Below are 17 crystals that contain sulfur with their transverse speed of sound, longitudinal speed of sound and volume per atom. The values come from MACE-MPA-0 calculations run in MACE 0.3.16.

```
crystal        structure  transverse speed of sound (km/s)  longitudinal speed of sound (km/s)  volume per atom (Å³)
ZrSi4Sn3S2O14         Pm                               2.9                                5.48                13.285
CaTiSO2           P4/mmm                               4.6                                8.05                14.831
MnNiS2              R-3m                               2.8                                5.16                14.850
LiBS2              I-42d                               4.1                                7.59                14.862
Zn6Se5S             C2/m                               2.5                                4.46                18.793
Pd4Se5S3              R3                               1.8                                3.90                19.386
CaMgS2              R-3m                               4.0                                6.84                20.462
Lu2Y2S5O              C2                               2.3                                4.62                22.505
Ga2GeS             I-42d                               2.3                                4.45                22.785
ZnIn4CdS8          F-43m                               2.3                                4.63                22.848
NbSn3S8             R-3m                               2.3                                4.10                23.674
LiInS2              P3m1                               2.1                                4.08                23.708
CdPbS2            P4/mmm                               2.0                                3.65                24.058
Cd2Pb3SeS4           R3m                               1.6                                3.31                24.961
Ge3TeSeS              Cm                               1.8                                3.22                25.141
SnPb2TeS2           C2/c                               1.7                                3.09                29.293
Sr4Te3S            Pm-3m                               2.2                                3.88                35.618
```

- The transverse speed of sound ranges from 1.6 km/s for Cd2Pb3SeS4 to 4.6 km/s for CaTiSO2.
- There is a broad trend in the table. A higher longitudinal speed of sound tends to go with a higher transverse speed of sound, though not in every case.
- Compare ZnIn4CdS8 with Zn6Se5S. With 4.63 km/s against 4.46 km/s, ZnIn4CdS8 has the higher longitudinal speed of sound. Its transverse speed of sound, however, is lower, at 2.3 km/s against 2.5 km/s.